In the table, calculated values of the minimum direct gaps are given for 10 crystals that contain phosphorus. The calculations were performed with VASP at the DD-r2SCANH level. Structural relaxation had been performed with r2SCAN before the calculations reported here. The column for the mean atomic mass is given by the formula and does not depend on the calculations.

\begin{tabular}{lrrr}
\hline
crystal & structure & minimum direct gap (eV) & mean atomic mass (u) \\
\hline
AlP & zinc blende & 4.551 & 29.0 \\
CaMg2AsP & P3m1 & 3.224 & 38.9 \\
LiZnP & half-Heusler & 2.737 & 34.4 \\
Al2InP3 & I-4m2 & 2.690 & 43.6 \\
AlGaInP3 & Imm2 & 2.464 & 50.7 \\
Al2In3P5 & R3m & 2.204 & 55.3 \\
AlGa4As2P3 & R3m & 2.167 & 54.9 \\
CsBe4P3 & P4/mmm & 1.818 & 32.7 \\
GaInP2 & P-4m2 & 1.812 & 61.6 \\
AlIn4As2P3 & R3m & 1.304 & 72.9 \\
\hline
\end{tabular}

Of all entries, AlP has the largest minimum direct gap and AlIn4As2P3 the smallest, with 4.551 eV and 1.304 eV respectively. Crystals with a higher mean atomic mass tend to have a smaller minimum direct gap.

Al2InP3 goes against this: its mean atomic mass is higher than that of CsBe4P3 (43.6 u against 32.7 u), yet its minimum direct gap is larger (2.690 eV against 1.818 eV). When the crystals are divided according to whether they contain indium, mean minimum direct gaps of 2.095 eV (for the 5 that do) and 2.899 eV (for the others) are found.